Formation energy, Young's modulus and bulk modulus of crystals of three elements from calculation

For 11 crystals of three elements, the table reports formation energy, Young's modulus and bulk modulus. All entries come from r2SCAN+D3(BJ)-ATM calculations run in the unnamed plane-wave code.

```json
[
  {"crystal": "TaNbN2", "structure": "P-6m2", "formation energy (eV/atom)": -1.329, "Young's modulus (GPa)": 564, "bulk modulus (GPa)": 352.3},
  {"crystal": "ZrTa3C4", "structure": "Pm-3m", "formation energy (eV/atom)": -0.838, "Young's modulus (GPa)": 560, "bulk modulus (GPa)": 316.7},
  {"crystal": "Si3SnO8", "structure": "Immm", "formation energy (eV/atom)": -2.545, "Young's modulus (GPa)": 410, "bulk modulus (GPa)": 277.5},
  {"crystal": "Mg2SnO4", "structure": "spinel", "formation energy (eV/atom)": -2.515, "Young's modulus (GPa)": 190, "bulk modulus (GPa)": 161.3},
  {"crystal": "TaPO4", "structure": "Cmcm", "formation energy (eV/atom)": -2.360, "Young's modulus (GPa)": 239, "bulk modulus (GPa)": 160.4},
  {"crystal": "TiAl2Ag", "structure": "P4/mmm", "formation energy (eV/atom)": -0.268, "Young's modulus (GPa)": 146, "bulk modulus (GPa)": 120.6},
  {"crystal": "Al3AsP2", "structure": "P3m1", "formation energy (eV/atom)": -0.684, "Young's modulus (GPa)": 125, "bulk modulus (GPa)": 87.5},
  {"crystal": "Ga2SbAs", "structure": "P3m1", "formation energy (eV/atom)": -0.278, "Young's modulus (GPa)": 96, "bulk modulus (GPa)": 62.3},
  {"crystal": "In4SbAs3", "structure": "P-43m", "formation energy (eV/atom)": -0.313, "Young's modulus (GPa)": 67, "bulk modulus (GPa)": 54.8},
  {"crystal": "In4Bi3Sb", "structure": "P-43m", "formation energy (eV/atom)": -0.090, "Young's modulus (GPa)": 45, "bulk modulus (GPa)": 39.4},
  {"crystal": "In2SeS", "structure": "P3m1", "formation energy (eV/atom)": -0.704, "Young's modulus (GPa)": 39, "bulk modulus (GPa)": 27.2}
]
```

Values of formation energy range from −2.545 eV/atom for Si3SnO8 up to −0.090 eV/atom for In4Bi3Sb. Formation energy and bulk modulus tend to move in opposite directions here: where the formation energy is higher, the bulk modulus is usually lower. Consider TiAl2Ag and In2SeS. Although the formation energy of TiAl2Ag is higher (−0.268 eV/atom against −0.704 eV/atom), its bulk modulus is higher: 120.6 GPa against 27.2 GPa. The 3 crystals that contain oxygen have a mean formation energy of −2.473 eV/atom, the others one of −0.563 eV/atom.